What the table holds is the outward shift of the neighbours, maximum shift of a host atom and defect formation energy of 16 point defects in crystals that contain hafnium, and every value comes from a PET-OMat-S+D3(BJ) calculation run in UPET.

```json
[
  {"crystal": "ZrHf3Se8", "crystal structure": "P2/m", "defect": "Hf vacancy (site 1 of 3), cell of 23 atoms", "mean outward shift of neighbours (Å)": -0.049, "max. shift of a host atom (Å)": 0.09, "defect formation energy (eV)": 7.121},
  {"crystal": "Hf3Se5S", "crystal structure": "P3m1", "defect": "S-on-Se antisite (site 3 of 5), cell of 36 atoms", "mean outward shift of neighbours (Å)": -0.030, "max. shift of a host atom (Å)": 0.03, "defect formation energy (eV)": -0.539},
  {"crystal": "Hf3N4", "crystal structure": "Fd-3m", "defect": "N vacancy, cell of 27 atoms", "mean outward shift of neighbours (Å)": 0.003, "max. shift of a host atom (Å)": 0.10, "defect formation energy (eV)": 4.249},
  {"crystal": "ZrHf3S8", "crystal structure": "C2/m", "defect": "Zr-on-Hf antisite (site 1 of 2), cell of 24 atoms", "mean outward shift of neighbours (Å)": 0.017, "max. shift of a host atom (Å)": 0.02, "defect formation energy (eV)": 0.111},
  {"crystal": "SrHfCu10", "crystal structure": "P6/mmm", "defect": "Cu vacancy (site 3 of 3), cell of 35 atoms", "mean outward shift of neighbours (Å)": 0.032, "max. shift of a host atom (Å)": 0.26, "defect formation energy (eV)": 0.541},
  {"crystal": "ZrHfSe3S", "crystal structure": "P3m1", "defect": "Se-on-S antisite, +0.75% biaxial strain in the (0001) plane, cell of 24 atoms", "mean outward shift of neighbours (Å)": 0.035, "max. shift of a host atom (Å)": 0.04, "defect formation energy (eV)": 0.491},
  {"crystal": "Hf2SeS3", "crystal structure": "P3m1", "defect": "S vacancy (site 2 of 3), cell of 23 atoms", "mean outward shift of neighbours (Å)": 0.050, "max. shift of a host atom (Å)": 0.05, "defect formation energy (eV)": 4.044},
  {"crystal": "Ba2HfTiO6", "crystal structure": "Amm2", "defect": "Ba vacancy, cell of 29 atoms", "mean outward shift of neighbours (Å)": 0.053, "max. shift of a host atom (Å)": 0.11, "defect formation energy (eV)": 8.951},
  {"crystal": "ZrHfSe4", "crystal structure": "P-3m1", "defect": "Se vacancy (next to 3 Hf), cell of 23 atoms", "mean outward shift of neighbours (Å)": 0.054, "max. shift of a host atom (Å)": 0.06, "defect formation energy (eV)": 3.655},
  {"crystal": "ZrHfSnSe6", "crystal structure": "P3m1", "defect": "Se vacancy (site 5 of 6), cell of 35 atoms", "mean outward shift of neighbours (Å)": 0.077, "max. shift of a host atom (Å)": 0.08, "defect formation energy (eV)": 3.453},
  {"crystal": "HfSn3O8", "crystal structure": "C222", "defect": "Sn vacancy (site 2 of 2), cell of 35 atoms", "mean outward shift of neighbours (Å)": 0.155, "max. shift of a host atom (Å)": 0.44, "defect formation energy (eV)": 11.831},
  {"crystal": "HfZn2SnO6", "crystal structure": "R3", "defect": "Zn vacancy (site 2 of 2), cell of 39 atoms", "mean outward shift of neighbours (Å)": 0.158, "max. shift of a host atom (Å)": 0.19, "defect formation energy (eV)": 5.308},
  {"crystal": "MgHfTa2O8", "crystal structure": "P2", "defect": "Ta vacancy (site 1 of 2), cell of 23 atoms", "mean outward shift of neighbours (Å)": 0.192, "max. shift of a host atom (Å)": 0.33, "defect formation energy (eV)": 17.948},
  {"crystal": "Hf3SeS5", "crystal structure": "P31m", "defect": "S vacancy (site 1 of 2), cell of 26 atoms", "mean outward shift of neighbours (Å)": 0.247, "max. shift of a host atom (Å)": 0.25, "defect formation energy (eV)": 3.657},
  {"crystal": "Mg2HfGeO6", "crystal structure": "R3", "defect": "Ge vacancy, cell of 39 atoms", "mean outward shift of neighbours (Å)": 0.258, "max. shift of a host atom (Å)": 0.33, "defect formation energy (eV)": 10.547},
  {"crystal": "HfCl4", "crystal structure": "P2/c", "defect": "Cl vacancy (2-fold site), cell of 29 atoms", "mean outward shift of neighbours (Å)": 0.327, "max. shift of a host atom (Å)": 0.35, "defect formation energy (eV)": 3.736}
]
```

- Most of the time, the crystal with the larger outward shift of the neighbours is also the one with the larger maximum shift of a host atom.
- One exception is the Se vacancy in ZrHfSnSe6 against the Cu vacancy in SrHfCu10: the Se vacancy in ZrHfSnSe6 has the larger outward shift of the neighbours (0.077 Å against 0.032 Å), yet its maximum shift of a host atom is smaller, 0.08 Å against 0.26 Å.
- Next, the Se-on-S antisite in ZrHfSe3S and the Hf vacancy in ZrHf3Se8 give us one more exception. Even though the Se-on-S antisite in ZrHfSe3S has the larger outward shift of the neighbours (0.035 Å, compared with −0.049 Å for the Hf vacancy in ZrHf3Se8), the maximum shift of a host atom of the Se-on-S antisite in ZrHfSe3S is smaller, at 0.04 Å against 0.09 Å.
- Similar outward shift of the neighbours doesn't mean similar maximum shift of a host atom, as the Sn vacancy in HfSn3O8 (0.155 Å) and the Zn vacancy in HfZn2SnO6 (0.158 Å) show with a maximum shift of a host atom of 0.44 Å and 0.19 Å respectively.

The defects are neutral, and their energies are for atoms exchanged with the pure elements.